# Computed surface energy and work function of films that contain aluminium

The values of surface energy and work function in the table come from r2SCAN calculations in VASP on 15 films that contain aluminium.

```
crystal,crystal structure,film,surface energy (J/m²),work function (eV)
TaAl5Rh4(110),P4/mmm,4.2 Å,2.1,4.58
MgAl2Cu(001),Cmcm,10.6 Å,1.6,4.28
Al5Ni(001),P2/m,6.5 Å,1.0,4.13
Al4CuRu(100),I422,8.9 Å,1.8,4.40
ZnAl4Ni(100),I422,12.1 Å,1.2,4.33
YAl3Ni(010),Pnma,8.0 Å,1.6,4.09
Al2CoNi(001),P2_1,4.6 Å,2.1,4.24
Ti2AlCu(110),Pmmm,9.2 Å,1.9,4.35
Al3CoNiCu(010),Amm2,4.1 Å,1.7,4.81
TiAlCoCu(110),Pmm2,4.4 Å,1.7,4.58
Sc2AlIn2N5(100),C2/m,4.6 Å,2.6,5.01
HfAl2(10-10),P6_3/mmc,13.5 Å,1.8,3.90
Al2Pt(311),antifluorite,10.7 Å,1.9,4.39
Al3Cu2(11-20),P-3m1,8.2 Å,1.1,4.54
Al3CuAg(11-20),P3m1,4.2 Å,0.9,4.47
```

The work function reaches its maximum for Sc2AlIn2N5(100) (5.01 eV) and its minimum for HfAl2(10-10) (3.90 eV). Across the table, the work function gives no clear guide to the surface energy. The work function barely separates ZnAl4Ni(100) (4.33 eV) from Ti2AlCu(110) (4.35 eV), yet their surface energy differs clearly, at 1.2 J/m² and 1.9 J/m².